Listed here are the surface energy, mean nearest-neighbour distance and ionisation energy of 7 films that contain silicon. Each value was computed with PBE in VASP.

| crystal | crystal structure | film | surface energy (J/m²) | mean nearest-neighbour distance (Å) | ionisation energy (eV) |
|---|---|---|---|---|---|
| SiO2(100) | P4_12_12 | 5.1 Å | 0.653 | 1.637 | 8.5 |
| SiGeO4(100) | P-42_1m | 6.5 Å | 0.837 | 1.775 | 8.4 |
| HfSiO4(110) | I4_1/amd | 9.4 Å | 1.201 | 1.726 | 7.9 |
| MgSiO3(11-20) | R3c | 7.3 Å | 0.968 | 1.732 | 6.6 |
| MgSiN2(110) | I-42d | 8.2 Å | 2.019 | 1.799 | 5.3 |
| Si4GeC(010) | Cm | 5.4 Å | 1.169 | 2.055 | 5.0 |
| TiSiC2(11-20) | P3m1 | 4.9 Å | 2.006 | 1.874 | 4.2 |

Where the ionisation energy is higher, the surface energy is mostly lower. This does not hold for HfSiO4(110) and MgSiO3(11-20). HfSiO4(110) has the higher ionisation energy of the two, 7.9 eV against 6.6 eV. Its surface energy of 1.201 J/m² is higher than the 0.968 J/m² of MgSiO3(11-20).